**Films that contain zinc: ionisation energy, band gap and electron affinity from calculations**

What you see in the table are the ionisation energy, band gap and electron affinity of 15 films that contain zinc, calculated with HSE06@PBE using GPAW 26.7.0. We took the structures as relaxed with r2SCAN and did not relax them again.

```
crystal,crystal structure,film,ionisation energy (eV),band gap (eV),electron affinity (eV)
MgZn2O3(010),Imm2,19.4 Å,7.593,3.3,4.3
Zn2SnO4(010),Pbam,4.9 Å,7.525,3.4,4.1
ZnO(110),zinc blende,11.3 Å,7.411,2.7,4.7
ZnGa2S4(101),I-42m,4.7 Å,7.105,3.3,3.8
Zn3SeS2(11-20),P3m1,3.9 Å,6.793,3.8,3.0
ZnSe(110),zinc blende,12.0 Å,6.338,2.7,3.7
ZnCd2Se2S(100),I-4m2,8.4 Å,6.336,2.4,4.0
ZnCdTeSe(11-20),R3m,6.4 Å,5.964,2.3,3.7
ZnSiP2(110),I-42d,5.7 Å,5.950,0.9,5.0
Zn3TeSeS(100),Imm2,4.0 Å,5.806,2.8,3.0
Mg2Zn4Te3S3(010),Cm,18.5 Å,5.765,2.2,3.6
ZnTe(110),zinc blende,13.1 Å,5.649,2.4,3.2
ZnSnAsP(010),Cc,8.1 Å,5.418,1.2,4.2
Zn4TeSe2S(100),I-42m,8.5 Å,4.971,1.2,3.8
ZnSb(001),Pbca,8.1 Å,4.971,1.0,3.9
```

As a rough pattern, crystals with a larger band gap also tend to have a higher ionisation energy, though not every pair follows it. Not every pair fits. For Zn3TeSeS(100) the band gap is 2.8 eV and for ZnCd2Se2S(100) it is 2.4 eV, so Zn3TeSeS(100) is ahead there. Its ionisation energy, however, is lower: 5.806 eV for Zn3TeSeS(100), 6.336 eV for ZnCd2Se2S(100).